## Computed mean nearest-neighbour distance and Young's modulus for a set of crystals of space group Cm

For 17 crystals of space group Cm, the mean nearest-neighbour distance and Young's modulus are given in the following table. The values were obtained from calculations with PET-MAD-S 1.6 in UPET. The mean atomic mass is not calculated in the same way as the other columns. It is obtained from the formula alone.

```
crystal      mean atomic mass (u)  mean nearest-neighbour distance (Å)  Young's modulus (GPa)
Ge2SnC3                      50.0                                2.007                 295.22
Mg2ZnCdTe4                   92.1                                2.726                  40.35
Cd4Hg3Te6Se                 135.4                                2.792                  33.52
MgCd3Se2S2                   72.9                                2.528                  43.98
Sc2Sn2Te5                   107.3                                2.933                  57.51
Ba3CdSiGe4                   93.7                                2.834                  64.37
AlGa4Sb4As                   86.8                                2.584                  78.52
Ga3In3B2N8                   43.0                                1.801                 184.35
Ga5InP6                      54.1                                2.371                 115.45
ZnAl3Ga4                     53.2                                2.499                  92.63
Al6Sb5As                     70.5                                2.609                  73.37
TaNb3As4P4                   73.6                                2.524                 198.86
Al2GaIn3N6                   46.0                                1.966                 219.59
GaIn5P6                      69.1                                2.474                  85.56
YAl3In4N8                    46.3                                1.996                 172.57
Ga3AsPN                      54.8                                2.119                 145.83
Si2Sn                        58.3                                2.433                  94.18
```

The highest Young's modulus in the table is found for Ge2SnC3 (295.22 GPa), and the lowest Young's modulus for Cd4Hg3Te6Se (33.52 GPa). In general, the Young's modulus tends to be lower where the mean nearest-neighbour distance is larger. This is a tendency, not a strict rule. The trend does not hold everywhere. Compared with Ga5InP6, TaNb3As4P4 has a larger mean nearest-neighbour distance (2.524 Å against 2.371 Å), but its Young's modulus is higher (198.86 GPa against 115.45 GPa). For the 4 crystals that contain cadmium, the Young's modulus averages 45.55 GPa. The remaining crystals average 139.51 GPa. If ZnAl3Ga4 is compared with TaNb3As4P4, almost equal values of mean nearest-neighbour distance are found, 2.499 Å and 2.524 Å. The Young's modulus is clearly different, though: 92.63 GPa and 198.86 GPa.